## Calculated density, band gap and mean nearest-neighbour distance of crystals of space group Immm

Listed below are the density, band gap and mean nearest-neighbour distance of 18 crystals of space group Immm, as calculated with r2SCAN+rVV10 in VASP 6.6.1. The column for mean atomic mass comes straight from the formula of each crystal, not from the calculations.

| crystal | mean atomic mass (u) | density (g/cm³) | band gap (eV) | mean nearest-neighbour distance (Å) |
|---|---|---|---|---|
| MgBe3C8 | 12 | 1.98 | 2.1 | 1.46 |
| Mg3BeC8 | 15 | 2.09 | 2.6 | 1.52 |
| Sc2AlN3 | 26 | 4.22 | 0.9 | 2.13 |
| Li2PdO2 | 30 | 4.95 | 1.6 | 1.94 |
| SiGe3O8 | 31 | 5.77 | 3.1 | 1.83 |
| SiGe2SnO8 | 35 | 6.05 | 2.8 | 1.84 |
| SiGeSn2O8 | 39 | 6.30 | 2.3 | 1.86 |
| Hf2SiSnO8 | 53 | 7.89 | 2.8 | 1.90 |
| Hf2GeSnO8 | 56 | 8.13 | 2.7 | 1.97 |
| SiSnPb2O8 | 57 | 8.05 | 0.4 | 1.91 |
| MgCd2S3 | 58 | 4.95 | 1.1 | 2.65 |
| Ag2PdO2 | 71 | 8.77 | 0.3 | 2.14 |
| CuBiO2 | 76 | 7.80 | 0.8 | 1.92 |
| Br | 80 | 4.55 | 0.0 | 2.60 |
| MgPb2S3 | 89 | 6.35 | 0.9 | 2.74 |
| SnPb2Se2S | 121 | 7.33 | 0.2 | 2.97 |
| TaPd2 | 131 | 14.08 | 0.0 | 2.77 |
| AlW3 | 145 | 15.48 | 0.0 | 2.67 |

On the whole, mean atomic mass follows mean nearest-neighbour distance: where the mean nearest-neighbour distance is larger, the mean atomic mass tends to be higher. For Sc2AlN3 and Hf2SiSnO8 the tendency is reversed: mean nearest-neighbour distance 2.13 Å against 1.90 Å, mean atomic mass 26 u against 53 u, so Sc2AlN3 has the larger mean nearest-neighbour distance but the lower mean atomic mass.